In what follows, 11 films that contain oxygen are compared by their electron affinity and band gap, all calculated with HSE06@PBE in GPAW. The structures used here had been relaxed beforehand with LDA.

```
crystal,crystal structure,film,electron affinity (eV),band gap (eV)
Si2N2O(010),Cmc2_1,8.2 Å,2.9,4.5
TaAlO4(100),I-4m2,5.7 Å,3.5,3.8
Mg2ZnO3(100),P2_1/m,5.1 Å,5.1,2.6
CaZrO3(11-20),P3m1,7.1 Å,0.9,4.8
CaO(001),rock salt,14.2 Å,1.0,4.3
ZrO2(100),P4_2/nmc,10.7 Å,1.4,5.3
Al3GaO6(0001),–,"9 Å, Ga at the surface",1.8,5.7
HfSiO4(010),Cmmm,6.5 Å,4.5,4.1
ZnSnO3(001),C2/m,17.4 Å,6.0,3.1
MgZn3O4(11-20),P3m1,6.4 Å,3.7,3.6
HfSnO4(100),Cmmm,10.1 Å,5.5,2.9
```

Broadly, the band gap and the electron affinity move in opposite directions, with some exceptions. For Al3GaO6(0001), the band gap of 5.7 eV exceeds the 4.8 eV of CaZrO3(11-20), yet its electron affinity is larger, 1.8 eV against 0.9 eV, contrary to the trend. Averaged over the 3 crystals that contain zinc, the band gap comes to 3.1 eV, while the others average 4.4 eV.